For 19 films that contain calcium, we calculated the ionisation energy and surface energy with r2SCAN as implemented in GPAW.

| crystal | crystal structure | film | ionisation energy (eV) | surface energy (J/m²) |
|---|---|---|---|---|
| CaF2(111) | fluorite | 12.6 Å | 8.5 | 0.48 |
| CaCl2(010) | Pnnm | 19.2 Å | 8.2 | 0.32 |
| CaBrCl(110) | P2/m | 14.2 Å | 7.2 | 0.31 |
| CaI2(001) | Pnnm | 4.5 Å | 7.1 | 0.19 |
| Ca3H2I4(100) | I4/mmm | 13.4 Å | 6.4 | 0.17 |
| CaC2(001) | I4/mmm | 6.3 Å | 6.2 | 0.70 |
| CaH2(010) | Pnma | 3.6 Å | 5.7 | 0.61 |
| Ca3SeS2(11-20) | P-6m2 | 4.0 Å | 5.5 | 0.69 |
| Ca2PbO4(010) | Pbam | 9.7 Å | 5.3 | 1.22 |
| Ba2CaMoO6(110) | Fm-3m | 8.8 Å | 5.3 | 1.07 |
| SrCaTe2(110) | P4/mmm | 16.2 Å | 4.7 | 0.33 |
| CaCN2(11-20) | R-3m | 7.4 Å | 4.7 | 0.72 |
| CaCd2P2(11-20) | P-3m1 | 6.5 Å | 4.6 | 0.89 |
| CaGaGeH(11-20) | P3m1 | 8.3 Å | 4.3 | 0.85 |
| CaBe2As2(11-20) | P-3m1 | 7.7 Å | 4.3 | 0.71 |
| Ca2PI(11-20) | R-3m | 4.3 Å | 4.0 | 0.65 |
| CaSiGe(11-20) | R3m | 9.7 Å | 3.2 | 1.02 |
| Ca2BrN(11-20) | R-3m | 7.3 Å | 3.1 | 0.89 |
| Ca2GeSn(010) | Amm2 | 4.6 Å | 2.9 | 0.80 |

The ionisation energy is highest for CaF2(111) and lowest for Ca2GeSn(010). In most cases, the crystals with the higher surface energy have the lower ionisation energy. The tendency does not hold for Ca2PbO4(010) and Ca2PI(11-20). Although Ca2PbO4(010) has a higher surface energy, 1.22 J/m² compared with 0.65 J/m², its ionisation energy of 5.3 eV is higher than the 4.0 eV of Ca2PI(11-20). The comparison of CaC2(001) with SrCaTe2(110) also departs from the tendency. The surface energy is 0.70 J/m² for CaC2(001) and 0.33 J/m² for SrCaTe2(110), so it is higher for CaC2(001). The ionisation energy of CaC2(001), 6.2 eV, is nonetheless higher than the 4.7 eV obtained for SrCaTe2(110).